## Results for crystals of three elements: volume per atom and elastic constant C44

The 10 crystals of three elements in the following table were each treated with vdW-DF in SIESTA 5.4.2, and the table shows the calculated volume per atom and elastic constant C44.

```
crystal,volume per atom (Å³),C44 (GPa)
LaZnAg (P-6m2),25.28,22.37
LiIn2Ir (Heusler),18.39,55.45
HfTaC2 (P-4m2),15.33,76.87
PbZrO3 (cubic perovskite),15.12,64.87
HfPbO3 (cubic perovskite),14.80,75.99
TaHgO3 (cubic perovskite),13.38,47.33
TaZnO3 (cubic perovskite),12.92,35.64
PbTiO3 (cubic perovskite),12.88,101.39
ZrNbC2 (P4/mmm),12.45,164.45
HfNbC2 (P4/mmm),12.22,173.03
```

At the top of the range for elastic constant C44 is HfNbC2, with 173.03 GPa. At the bottom is LaZnAg, with 22.37 GPa. As the elastic constant C44 becomes higher, the volume per atom mostly becomes smaller, with some exceptions. HfTaC2 and TaZnO3 go against this tendency. The elastic constant C44 is higher for HfTaC2 (76.87 GPa) than for TaZnO3 (35.64 GPa), whereas the volume per atom of HfTaC2, 15.33 Å³, is larger than that of TaZnO3, 12.92 Å³. The mean elastic constant C44 is 138.12 GPa among the 3 crystals that contain carbon and 57.58 GPa among the remainder.